# A table of films that contain silver: mean nearest-neighbour distance and surface energy

The table below lists the mean nearest-neighbour distance and surface energy of 15 films that contain silver, all calculated with MACE-MPA-0 in MACE 0.3.16.

| crystal | crystal structure | film | mean nearest-neighbour distance (Å) | surface energy (J/m²) |
|---|---|---|---|---|
| AgCl(001) | rock salt | 10.9 Å | 2.785 | 0.14 |
| Al3Cu4AgPt2(010) | Cm | 6.3 Å | 2.518 | 1.11 |
| AgAu5(100) | C2/m | 21.5 Å | 2.932 | 0.62 |
| AlAg4(10-11) | R-3m | 7.5 Å | 2.764 | 0.80 |
| CoAg(11-20) | R-3m | 5.4 Å | 2.468 | 1.02 |
| AlAg(10-11) | R-3m | 10.2 Å | 2.707 | 0.79 |
| La2CuAgSi2(11-20) | P-6m2 | 8.5 Å | 2.637 | 1.03 |
| AgAu(11-20) | WC type | 4.4 Å | 2.838 | 0.85 |
| CaAg(001) | Cmcm | 4.7 Å | 2.973 | 0.60 |
| MgAgSb(100) | P4/nmm | 6.7 Å | 2.794 | 0.52 |
| CdAgSb(110) | half-Heusler | 11.6 Å | 2.859 | 0.46 |
| In2Ag(10-11) | P-3m1 | 10.7 Å | 2.885 | 0.47 |
| AlCuAg(100) | I4mm | 6.3 Å | 2.550 | 1.16 |
| TiAlAg2(110) | P4/mmm | 6.3 Å | 2.734 | 1.13 |
| Al3Cu2AgO6(100) | C2/m | 6.5 Å | 1.836 | 2.36 |

Where the mean nearest-neighbour distance is larger, the surface energy is usually lower. One pair that breaks the pattern is AgAu5(100) and AgCl(001). Although AgAu5(100) has a larger mean nearest-neighbour distance (2.932 Å, compared with 2.785 Å for AgCl(001)), its surface energy is higher (0.62 J/m², compared with 0.14 J/m²).